Crystals that contain niobium: density, net spin moment per atom and mean nearest-neighbour distance

The entries in the table are the density, net spin moment per atom and mean nearest-neighbour distance of 9 crystals that contain niobium, computed with PBEsol in Quantum ESPRESSO 7.5. The mean atomic mass is simply obtained from the formula, whereas the other values come from the calculations.

```
crystal     structure  mean atomic mass (u)  density (g/cm³)  net moment per atom (μB)  mean nearest-neighbour distance (Å)
Nb3Ru3CN5        P4mm                  55.3            9.102                      0.00                               2.1193
Nb2MnO6      P4_2/mnm                  37.4            5.413                      0.56                               1.9963
Ta2NbCr3N6       P31m                  57.9            8.444                      0.31                               1.9084
Ca2NbFeO6      P4/mmm                  32.5            4.655                      0.26                               2.0423
NbV3O8           Cmmm                  31.1            5.079                      0.33                               1.9317
TiNb2VSe8        C2/m                  76.4            6.224                      0.18                               2.5035
NbV2WO8          Imm2                  42.2            6.583                      0.35                               1.9503
Ta2NbVO8         Pmmm                  52.8            7.720                      0.20                               1.9990
TaNbCoO6           Cm                  47.6            6.618                      0.33                               1.8722
```

On the whole, the mean nearest-neighbour distance is smaller where the net spin moment per atom is larger. An exception is found in Nb2MnO6 and Ta2NbCr3N6, where the crystal with the larger net spin moment per atom, Nb2MnO6 (0.56 μB against 0.31 μB), has the larger mean nearest-neighbour distance, 1.9963 Å against 1.9084 Å.